Calculated maximum gap near the Fermi level and maximum atomic spin moment of point defects in crystals that contain aluminium

For 11 point defects in crystals that contain aluminium, the maximum gap near the Fermi level and maximum atomic spin moment were calculated with r2SCAN. The calculations were performed with the unnamed plane-wave code, and the results are collected in the table. The geometries were not relaxed in these calculations but had been optimized earlier with PBE.

| crystal | crystal structure | defect | max. gap near the Fermi level (eV) | max. spin moment of an atom (μB) |
|---|---|---|---|---|
| Al5As3P2 | R3m | Al-on-P antisite (site 2 of 2), cell of 70 atoms | 0.5 | 0.3 |
| NaAlO2 | R-3m | Na vacancy, cell of 51 atoms | 5.5 | 0.1 |
| Al3Ga2InN6 | P1 | Ga vacancy (site 2 of 2), cell of 35 atoms | 1.5 | 0.5 |
| AlGa3O6 | Cm | Al vacancy, cell of 39 atoms | 2.5 | 0.6 |
| AlGa2B2N5 | Imm2 | C-doped, cell of 50 atoms | 2.1 | 0.3 |
| Sc3AlGa2N6 | Cm | C-doped, cell of 36 atoms | 1.7 | 0.4 |
| InAlN2 | Cm | Si-doped, cell of 36 atoms | 0.4 | 0.2 |
| ScAlInN3 | Cc | Zn-doped, cell of 36 atoms | 2.2 | 0.3 |
| Al2S3 | P6_1 | Al vacancy (5-fold site), cell of 29 atoms | 1.4 | 0.3 |
| GaAlN2 | P3m1 | 12.5% Mn, +2% biaxial strain in the (0001) plane | 1.1 | 3.2 |
| Al3In2As5 | C2 | Pb-doped, cell of 30 atoms | 0.6 | 0.1 |

When the crystals are compared by maximum atomic spin moment, no consistent trend in the maximum gap near the Fermi level is observed. The maximum gap near the Fermi level is largest for the Na vacancy in NaAlO2 (5.5 eV) and smallest for Si-doped InAlN2 (0.4 eV).